## Calculated maximum atomic spin moments for crystals of three elements

The table lists the maximum atomic spin moments of 10 crystals of three elements, calculated with LAK in VASP 6.6.1. The calculations start from structures previously relaxed with PBEsol. The mean atomic mass follows from the formula alone and does not depend on the calculations.

```
crystal    structure  mean atomic mass (u)  max. spin moment of an atom (μB)
BaLi9Co2      P6/mmm                  26.5                               2.0
V3Al3As8          R3                  59.5                               2.4
VWO5            Amm2                  45.0                               0.9
MnCoAs4         P2/m                  68.9                               2.1
Fe3Co4Ni5     P4/mmm                  58.1                               3.2
Mn5SeS4          R3m                  48.2                               4.5
LiFe6Ge4        R-3m                  57.5                               2.6
MnCoB             Cm                  41.6                               2.8
Fe3Co2Ni3         Pm                  57.7                               3.0
Co7W3Mo3         R3m                  96.3                               1.9
```

Ordering the crystals by maximum atomic spin moment does not produce a recognizable trend in the mean atomic mass. The maximum atomic spin moment spans from 0.9 μB for VWO5 to 4.5 μB for Mn5SeS4. Averaged over the 3 crystals that contain manganese, the maximum atomic spin moment is 3.1 μB, against 2.3 μB for the other crystals.